Crystals that contain oxygen and their calculated minimum optical phonon frequency, mean nearest-neighbour distance, birefringence and refractive index

The table below lists the minimum optical phonon frequency, mean nearest-neighbour distance, birefringence and refractive index of 6 crystals that contain oxygen, all calculated with PBE in VASP.

| crystal | structure | min. optical phonon at Γ (cm⁻¹) | mean nearest-neighbour distance (Å) | birefringence, extraordinary less ordinary index | long-wavelength refractive index |
|---|---|---|---|---|---|
| SrZr2PbO6 | P4mm | −70.1 | 2.17 | −0.0788 | 2.298 |
| RbTaO3 | P4mm | 76.9 | 2.11 | −0.1968 | 2.245 |
| MgTiO3 | R3m | −84.5 | 1.87 | −0.1743 | 2.223 |
| LiAlO2 | P6_3/mmc | −227.0 | 1.81 | −0.0869 | 1.740 |
| SiCO4 | I-4 | 220.5 | 1.44 | 0.0061 | 1.635 |
| SiCO4 | F-43m | −214.0 | 1.41 | 0.0000 | 1.525 |

In this table the order by refractive index matches the order by mean nearest-neighbour distance exactly. Of all the crystals listed, SrZr2PbO6 has the largest mean nearest-neighbour distance (2.17 Å) and SiCO4 (F-43m) the smallest (1.41 Å).

For reading the phonon table, a negative frequency is the usual way of writing an imaginary one, and it tells us that the structure is not stable in the form considered here.